We calculated the density of states near the Fermi level and Fermi velocity of 16 crystals of two elements with r2SCAN. The calculations were run in GPAW. The results are in the table. The crystal structures were relaxed with PBE before these calculations. Unlike the other columns, the mean atomic mass is not calculated. It is taken from the formula.

```
crystal    structure  DOS within 0.2 eV of the Fermi level (states/eV per atom)  mean Fermi velocity (×10⁵ m/s)  mean atomic mass (u)
AlSn            R-3m                                                       0.46                           14.57                 72.85
CuSn       NiAs type                                                       0.31                           11.57                 91.13
TaC        rock salt                                                       0.31                            9.88                 96.48
NbMo       CsCl type                                                       0.56                            8.65                 94.43
FeSn2         P4/mmm                                                       0.24                            8.09                 97.75
CuS         P4_2/mmc                                                       0.39                            6.24                 47.80
ScAg       CsCl type                                                       0.73                            5.15                 76.41
SrN2          I4/mmm                                                       0.52                            5.02                 38.54
ScGe            Cmcm                                                       0.47                            4.77                 58.79
RuMo       CsCl type                                                       1.19                            4.75                 98.51
AgS      zinc blende                                                       0.92                            4.72                 69.97
HfGa         WC type                                                       0.98                            4.19                124.11
BaGe            Cmcm                                                       0.27                            3.77                104.98
NiPt       CsCl type                                                       1.48                            3.64                126.89
ZrTi       CsCl type                                                       2.13                            3.12                 69.55
CsO2          I4/mmm                                                       2.25                            0.83                 54.97
```

There is a trend in the table. Crystals with a higher Fermi velocity tend to have a lower density of states near the Fermi level. NbMo and BaGe go against this trend. The Fermi velocity of NbMo is higher (8.65 ×10⁵ m/s against 3.77 ×10⁵ m/s). But its density of states near the Fermi level is higher (0.56 states/eV per atom against 0.27 states/eV per atom). The mean Fermi velocity is 11.41 ×10⁵ m/s for the 3 crystals that contain tin. It is 4.98 ×10⁵ m/s for the other crystals.